## Calculated maximum atomic spin moments of crystals of space group P4/mmm that contain oxygen

We calculated the maximum atomic spin moments for 16 crystals of space group P4/mmm that contain oxygen using LAK in VASP, and the results are gathered in the table. The crystal structures were relaxed beforehand with r2SCAN, a different method from the one used for the values here. Keep in mind that the mean atomic mass is simply worked out from the formula and is not an output of the calculations.

| crystal | mean atomic mass (u) | max. spin moment of an atom (μB) |
|---|---|---|
| Sr2FeBiO6 | 53.61 | 3.995 |
| MgFeO2 | 28.04 | 3.685 |
| La2NiSnO6 | 55.12 | 1.703 |
| SrTiRu2O6 | 43.36 | 1.065 |
| BaYFe2O5 | 46.44 | 3.965 |
| Sr2TaRuO6 | 55.33 | 0.783 |
| Sr2NbFeO6 | 42.00 | 4.126 |
| BaZrFe2O6 | 43.62 | 3.999 |
| BaHfFe2O6 | 52.35 | 3.970 |
| SrTiFe2O6 | 34.32 | 3.714 |
| Sr3HfMn2O9 | 46.35 | 2.883 |
| SrYFe2O5 | 40.91 | 3.959 |
| Sr2TaFeO6 | 50.80 | 4.140 |
| LaAl2FeO6 | 34.47 | 3.989 |
| Ba2NbFeO6 | 51.94 | 4.113 |
| CrWO6 | 41.48 | 1.338 |

There is no clear trend linking the maximum atomic spin moment to the mean atomic mass in this set.